Below are degree of spin polarisation near the Fermi level and maximum atomic spin moment of 10 crystals that contain titanium, calculated with r2SCAN using the unnamed plane-wave code. The crystal structures were relaxed beforehand with PBEsol.

| crystal | structure | degree of spin polarisation (%) | max. spin moment of an atom (μB) |
|---|---|---|---|
| Ti2Co2SiGe | P-6m2 | 0.9 | 1.892 |
| Ti2Cr2MoN5 | R3m | 4.0 | 2.393 |
| HfTi3CrN5 | I4mm | 8.3 | 2.259 |
| Zr2Ti2VN5 | Imm2 | 11.2 | 1.399 |
| Ti2Al3Co3 | R3m | 42.3 | 2.148 |
| TiTaO4 | P-4m2 | 79.0 | 0.615 |
| NaTiSe2 | R-3m | 85.8 | 0.811 |
| ScTiO3 | R-3c | 97.7 | 0.592 |
| TiNbO4 | P-4m2 | 97.8 | 0.412 |
| Sr2TiCrO6 | P4/mmm | 100.0 | 1.671 |

Crystals with a larger maximum atomic spin moment mostly have a lower degree of spin polarisation near the Fermi level. Sr2TiCrO6 and TiTaO4 go against this: Sr2TiCrO6 has the larger maximum atomic spin moment of the two (1.671 μB against 0.615 μB), yet its degree of spin polarisation near the Fermi level is higher, 100.0 % against 79.0 %.